We calculated the density of states near the Fermi level, defect formation energy and maximum shift of a host atom of 19 point defects in crystals that contain silicon with PBEsol, using the unnamed plane-wave code, and collected the results in the table below.

| crystal | crystal structure | defect | DOS within 0.4 eV of the Fermi level (states/eV per atom) | defect formation energy (eV) | max. shift of a host atom (Å) |
|---|---|---|---|---|---|
| TiSi | Cmmm | Si vacancy, cell of 31 atoms | 0.67 | 1.039 | 0.1 |
| Zr2HfTiSi4 | Pm | Ti-on-Zr antisite (site 2 of 2), cell of 32 atoms | 0.34 | 0.398 | 0.1 |
| NiRuSi | Pm | Si-on-Ru antisite (site 1 of 4), cell of 24 atoms | 0.60 | 0.221 | 0.3 |
| CoNiIrSi6 | Imm2 | Co-on-Ir antisite, cell of 36 atoms | 0.26 | 0.030 | 0.1 |
| Si5Sn3 | P1 | Si-on-Sn antisite (next to 2 Si and 2 Sn), cell of 32 atoms | 0.15 | 0.079 | 0.2 |
| HfCoNiSi2 | C2/m | Co-on-Hf antisite, cell of 30 atoms | 0.66 | 3.607 | 0.1 |
| Ti2MoSi2 | P4/mbm | Mo vacancy, cell of 39 atoms | 0.53 | 3.013 | 0.1 |
| ThPt2Si2 | Immm | Pt vacancy, −1.2% biaxial strain in the (100) plane, cell of 24 atoms | 0.48 | 1.517 | 0.1 |
| Co3Ni2Si10 | R-3m | Si vacancy (site 3 of 5), cell of 44 atoms | 0.30 | 1.810 | 0.0 |
| Zr6Co4Si5Ge | Cm | Si interstitial, cell of 49 atoms | 0.69 | 0.872 | 0.5 |
| Si3GeC2 | Cmc2_1 | Li interstitial, cell of 25 atoms | 0.21 | 1.173 | 0.1 |
| Sc4Ir7Si6 | Im-3m | Si vacancy, cell of 33 atoms | 0.52 | 3.861 | 0.2 |
| Si9GeC2 | Cm | Si vacancy (site 9 of 9), cell of 23 atoms | 0.23 | 2.035 | 0.8 |
| PdPtSi2 | P2_1/m | Pd-on-Si antisite (site 2 of 2), −3% biaxial strain in the (010) plane, cell of 32 atoms | 0.26 | 1.143 | 0.3 |
| Sc2AlSi2 | P4/mbm | Si vacancy, cell of 29 atoms | 0.45 | 2.120 | 0.1 |
| TaNbSi2C4 | P3m1 | Ta interstitial, cell of 33 atoms | 0.30 | 1.437 | 1.6 |
| ThIrSi3 | I4mm | Si-on-Ir antisite, −2% biaxial strain in the (001) plane, cell of 25 atoms | 0.47 | 3.801 | 0.3 |
| Ta2W2Si7Ge | Cm | Si vacancy (site 4 of 7), cell of 35 atoms | 0.28 | 2.847 | 0.2 |
| ZrHf3Ti4Si8 | Pm | Si vacancy (site 6 of 8), cell of 31 atoms | 0.47 | 2.808 | 0.1 |

The extremes of the density of states near the Fermi level were 0.69 states/eV per atom for the Si interstitial in Zr6Co4Si5Ge and 0.15 states/eV per atom for the Si-on-Sn antisite in Si5Sn3. Within this set of crystals, the defect formation energy showed no clear dependence on the density of states near the Fermi level. The mean density of states near the Fermi level was 0.25 states/eV per atom among the 3 crystals that contain carbon and 0.45 states/eV per atom among the others.

Neutral defects were assumed throughout. Atoms added or removed were exchanged with the pure elements when computing defect energies.